The table brings together 9 films with (11-20) faces and their electron affinity and ionisation energy, every figure the result of a calculation with r2SCAN, run in the unnamed plane-wave code. Before any of these values were calculated, the structures were relaxed using PBE.

| crystal | crystal structure | film | electron affinity (eV) | ionisation energy (eV) |
|---|---|---|---|---|
| Cd3TeS2(11-20) | P-3m1 | 4.0 Å | 3.68 | 6.0 |
| CdHgS2(11-20) | P3m1 | 4.2 Å | 4.00 | 6.2 |
| AlBAs2(11-20) | R3m | 16.7 Å | 4.36 | 4.9 |
| Ga2InSbAs2(11-20) | P3m1 | 4.3 Å | 3.75 | 5.3 |
| In4P3N(11-20) | R3m | 6.1 Å | 4.44 | 5.3 |
| Ga3InP4(11-20) | P3m1 | 7.9 Å | 3.73 | 5.7 |
| NbSiC2(11-20) | P3m1 | 4.8 Å | 4.30 | 4.7 |
| In2CO(11-20) | R3m | 5.5 Å | 4.77 | 4.8 |
| NaLaSeO(11-20) | R3m | 12.0 Å | 2.03 | 4.3 |

The electron affinity spans the range from 2.03 eV for NaLaSeO(11-20) to 4.77 eV for In2CO(11-20). In this table, the ionisation energy does not rise or fall in any consistent way with the electron affinity.